# Density of states near the Fermi level and formation energy of crystals that contain aluminium

For 9 crystals that contain aluminium, density of states near the Fermi level and formation energy were calculated with r2SCAN using GPAW 26.7.0 and are tabulated below. The mean atomic mass is not calculated but follows from the formula.

```
crystal            mean atomic mass (u)  DOS within 0.2 eV of the Fermi level (states/eV per atom)  formation energy (eV/atom)
BaAlPb (P-6m2)                    123.8                                                      0.489                       −0.47
AlPd4 (I4/m)                       90.5                                                      0.505                       −0.51
Nb3AlAgMo3 (Pmm2)                  87.7                                                      1.020                        0.03
Hf2Al3 (Fdd2)                      87.6                                                      0.466                       −0.49
NbAl (Cmme)                        59.9                                                      0.489                       −0.14
Al2In (Cmcm)                       56.3                                                      0.394                        0.17
AlCu4 (I4/m)                       56.2                                                      0.280                       −0.16
Al3NiCuRu (Amm2)                   50.7                                                      0.392                       −0.59
Mn4AlInB4 (Cmmm)                   40.5                                                      0.403                       −0.21
```

At 1.020 states/eV per atom, the density of states near the Fermi level of Nb3AlAgMo3 is the highest density of states near the Fermi level in the table. At 0.280 states/eV per atom, that of AlCu4 is the lowest density of states near the Fermi level. In most cases a crystal with a higher density of states near the Fermi level also has a higher mean atomic mass. Nb3AlAgMo3 is an exception: its density of states near the Fermi level is higher than that of BaAlPb (1.020 states/eV per atom against 0.489 states/eV per atom), yet its mean atomic mass is lower (87.7 u against 123.8 u).